This table holds density and lattice parameter a for 14 crystals of space group Pm-3n. The values come from r2SCAN+rVV10 calculations in VASP 6.6.1. No calculation enters the mean atomic mass, which follows from the formula.

```
crystal  density (g/cm³)  mean atomic mass (u)   a (Å)
VSi3               4.270                 33.80  4.7199
NiMo3             10.072                 86.64  4.8525
AlMo3              8.664                 78.71  4.9418
PtMo3             12.980                120.73  4.9808
VGe3               6.866                 67.21  5.0662
Nb3Si              7.746                 76.70  5.0857
Mo3Sn             10.248                101.64  5.0885
Nb3Pt             11.295                118.45  5.1839
Nb3Al              7.236                 76.43  5.1963
Nb3Au             11.058                118.92  5.2276
Ta3Sn             14.846                165.39  5.2894
Nb3Sn              8.792                 99.36  5.3147
Ta3Pb             16.388                187.51  5.3368
VPb3              10.551                168.14  5.9599
```

The mean atomic mass tends to be higher where the lattice parameter a is larger. One exception: Nb3Al has a larger lattice parameter a than PtMo3 (5.1963 Å against 4.9808 Å), while its mean atomic mass is lower (76.43 u against 120.73 u). Another pair runs against the tendency: VGe3 has the larger lattice parameter a (5.0662 Å, against 4.8525 Å for NiMo3) but the lower mean atomic mass (67.21 u, against 86.64 u). VPb3 has the largest lattice parameter a in the table (5.9599 Å), and VSi3 has the smallest (4.7199 Å). Nb3Sn and Ta3Pb have nearly the same lattice parameter a (5.3147 Å and 5.3368 Å) but clearly different mean atomic mass: 99.36 u against 187.51 u.